What follows is a table of volume per atom and density for 8 crystals of space group R-3m that contain tin, computed with PBEsol in Quantum ESPRESSO.

| crystal | volume per atom (Å³) | density (g/cm³) |
|---|---|---|
| TiSn3S8 | 22.22 | 4.113 |
| Ba2TaSnO6 | 14.88 | 7.479 |
| SnPb | 28.35 | 9.544 |
| PbSnS2 | 24.61 | 6.580 |
| Sn2TeSe | 28.53 | 6.461 |
| Ni6HgSn | 12.51 | 11.139 |
| Ge2Sn2Se3S | 23.08 | 5.861 |
| CaSnS2 | 23.46 | 3.945 |

In this table, volume per atom and density don't appear to be related in any clear way. Recall that density is just mean atomic mass over volume per atom. In u and Å³, the factor 1.6605 turns this into g/cm³. If you take the 4 crystals that contain sulfur, their density averages 5.125 g/cm³, while the rest come to 8.656 g/cm³.